Using HSE06 in VASP, we calculate the band gap and electron affinity for each of 9 sheets that contain hafnium. The table shows the values. These calculations start from structures that we relax beforehand with PBEsol.

| crystal | band gap (eV) | electron affinity (eV) |
|---|---|---|
| ZrHfO4 | 6.223 | 2.7 |
| Zr2HfSnO8 | 4.412 | 4.7 |
| ZrHf2S6 | 1.951 | 5.0 |
| HfS3 | 1.937 | 4.6 |
| Zr2Hf2Se3S5 | 1.331 | 5.0 |
| Hf2SnSe3S3 | 1.274 | 5.2 |
| Zr2HfSe6 | 1.097 | 4.9 |
| Hf3SnS8 | 0.966 | 6.1 |
| HfSnSeS3 | 0.859 | 6.0 |

We see band gap and electron affinity move in opposite directions in most rows: a crystal with a larger band gap usually has a smaller electron affinity. The tendency does not hold for ZrHf2S6 and Zr2HfSe6. Although ZrHf2S6 has the larger band gap of the two, 1.951 eV against 1.097 eV, its electron affinity of 5.0 eV is larger than the 4.9 eV of Zr2HfSe6.